The table below lists the mean nearest-neighbour distance and surface energy of 15 films with (010) faces, all of which I calculated with MACE-MPA-0 in MACE 0.3.16.

```
crystal           crystal structure    film  mean nearest-neighbour distance (Å)  surface energy (J/m²)
FeNiB2(010)                    Amm2   4.4 Å                                1.931                    2.5
MnCoP(010)                     Pnma   5.1 Å                                2.254                    1.9
AgW2(010)                      Fmmm   6.6 Å                                2.697                    1.8
Mg3SnPb2Se6(010)               C2/m  12.4 Å                                2.723                    0.3
ZnSb(010)                      Pbca  11.7 Å                                2.656                    0.3
Al2AsP(010)                  Pmc2_1  20.4 Å                                2.395                    0.6
VGeO4(010)                     Cmmm   6.4 Å                                1.847                    0.4
HfGeO4(010)                    Cmmm   6.6 Å                                1.915                    0.8
MgZnO2(010)                      Cm   8.2 Å                                1.945                    1.1
Al3AsP2(010)                   Imm2  11.8 Å                                2.362                    0.9
MnZnPd4(010)                 P2_1/m   8.3 Å                                2.600                    1.4
MoP2(010)                    Cmc2_1  22.3 Å                                2.257                    1.3
Ti2NbCN2(010)                  Imm2   4.3 Å                                2.107                    1.8
CoNi2Pd(010)                   C2/m   7.8 Å                                2.433                    2.0
CrWSi4(010)                    C2/m   9.4 Å                                2.482                    2.2
```

I find no clear connection between surface energy and mean nearest-neighbour distance among these crystals.